For 8 films that contain hydrogen, the table gives band gap, electron affinity and ionisation energy as calculated with PBEsol in Quantum ESPRESSO 7.5.

| crystal | crystal structure | film | band gap (eV) | electron affinity (eV) | ionisation energy (eV) |
|---|---|---|---|---|---|
| KH(001) | – | 11 Å, K at the surface | 3.12 | 0.71 | 3.829 |
| RbH(110) | rock salt | 16.8 Å | 2.30 | 0.86 | 3.164 |
| NaHO(010) | P2_1/m | 6.7 Å | 2.70 | 1.46 | 4.154 |
| KHF2(100) | I4/mcm | 5.6 Å | 7.03 | 1.47 | 8.506 |
| NaLiH4N2(010) | Fdd2 | 6.3 Å | 2.25 | 1.64 | 3.897 |
| SrAlGeH(11-20) | P3m1 | 4.2 Å | 0.46 | 3.28 | 3.737 |
| Si3H(0001) | – | 10 Å, H-capped, H at the surface | 0.76 | 3.82 | 4.577 |
| YHSe(11-20) | P-6m2 | 3.8 Å | 0.87 | 4.75 | 5.619 |

The band gap ranges from 0.46 eV for SrAlGeH(11-20) to 7.03 eV for KHF2(100). Band gap and electron affinity tend to move in opposite directions, a larger band gap mostly paired with a smaller electron affinity. One exception is KHF2(100). Its band gap is larger than that of RbH(110), 7.03 eV against 2.30 eV, but its electron affinity is larger, 1.47 eV against 0.86 eV.